Table of ionisation energy and band gap for 10 films with (11-20) faces. The calculations were done in CP2K with LDA. Structures come from an earlier relaxation with HSE06.

| crystal | crystal structure | film | ionisation energy (eV) | band gap (eV) |
|---|---|---|---|---|
| Zn3HgS4(11-20) | P3m1 | 3.9 Å | 6.13 | 2.39 |
| MgTe(11-20) | NiAs type | 12.5 Å | 6.06 | 1.28 |
| SnPb3O6(11-20) | R-3 | 5.9 Å | 5.52 | 1.42 |
| Y2ZnNiO6(11-20) | R-3 | 10.9 Å | 6.48 | 0.49 |
| Al2Ga3SbP4(11-20) | R3m | 5.9 Å | 5.28 | 0.18 |
| Mg2ZnCdO4(11-20) | P3m1 | 5.0 Å | 5.74 | 1.53 |
| InBiO3(11-20) | R3c | 8.8 Å | 6.45 | 2.32 |
| ZrZnN2(11-20) | P3m1 | 6.5 Å | 4.80 | 2.14 |
| Zn2Cd3Te3S2(11-20) | R3m | 6.4 Å | 5.64 | 1.59 |
| Ga4InP5(11-20) | R3m | 5.9 Å | 5.56 | 0.46 |

In this table, ionisation energy and band gap don't show any clear relation.